**Computed net spin moment per atom, band gap and lattice parameter a of some crystals with the cubic perovskite structure**

The table below lists the net spin moment per atom, band gap and lattice parameter a of 10 crystals with the cubic perovskite structure, as calculated with r2SCAN in VASP. Note the difference in kind: the mean atomic mass comes from the formula, not from the calculations.

```
crystal,mean atomic mass (u),net moment per atom (μB),band gap (eV),a (Å)
KCrH3,18.8,0.80,0.00,3.887
CaRuO3,37.8,0.42,0.00,3.900
CrPbO3,61.4,0.40,0.00,3.855
InFeO3,43.7,0.70,0.00,3.776
GdGaO3,55.0,1.40,2.83,3.818
NaNiF3,27.7,0.00,3.27,3.921
PrGaO3,51.7,0.40,0.00,3.850
CsNiF3,49.7,0.00,2.98,4.176
RbFeF3,39.7,0.00,0.00,4.152
BiFeO3,62.6,0.81,0.00,3.870
```

On the whole, the net spin moment per atom is smaller where the lattice parameter a is larger, though the tendency is not without exceptions. The tendency has exceptions. One is KCrH3, which has a larger lattice parameter a than PrGaO3 (3.887 Å against 3.850 Å) but a net spin moment per atom of 0.80 μB, larger than the 0.40 μB of PrGaO3.

The mean lattice parameter a is 4.083 Å for the 3 crystals that contain fluorine and 3.851 Å for the rest of the table. No crystal in the table exceeds CsNiF3 in lattice parameter a, which reaches 4.176 Å there, and none falls below InFeO3, at 3.776 Å.